### Table of effective hole mass, formation energy and density for crystals of four elements

This table covers 10 crystals of four elements. Their effective hole mass, formation energy and density were obtained from calculations with PBEsol in VASP.

```
crystal            hole mass (mₑ)  formation energy (eV/atom)  density (g/cm³)
Ga4In2As3P3 (P1)            0.104                      −0.287             4.97
Al2In2SbP3 (Amm2)           0.182                      −0.255             4.17
Sc3Al2GaN6 (C2/m)           0.263                      −1.392             4.69
CaY2Te2Se2 (P2/m)           0.298                      −1.694             4.91
Al2B2PN3 (P3m1)             0.380                      −0.869             3.14
Sc3Al2InN6 (Amm2)           0.414                      −1.352             4.36
Cs2YAgCl6 (Fm-3m)           0.837                      −1.903             3.80
YScGa2O6 (P2_1/c)           1.136                      −2.667             5.26
AlGaB2O6 (R32)              1.317                      −2.526             4.30
CaMnZnO4 (I4mm)             2.147                      −1.907             4.96
```

The effective hole mass ranges from 0.104 mₑ for Ga4In2As3P3 to 2.147 mₑ for CaMnZnO4. Where the formation energy is higher, the effective hole mass is usually smaller. One departure from the trend concerns Al2B2PN3 and Sc3Al2GaN6. The formation energy is −0.869 eV/atom for Al2B2PN3 and −1.392 eV/atom for Sc3Al2GaN6, while the effective hole mass is 0.380 mₑ and 0.263 mₑ respectively, so the effective hole mass of Al2B2PN3 is larger. The mean effective hole mass is 1.533 mₑ for the 3 crystals that contain oxygen and 0.354 mₑ for all other crystals in the table.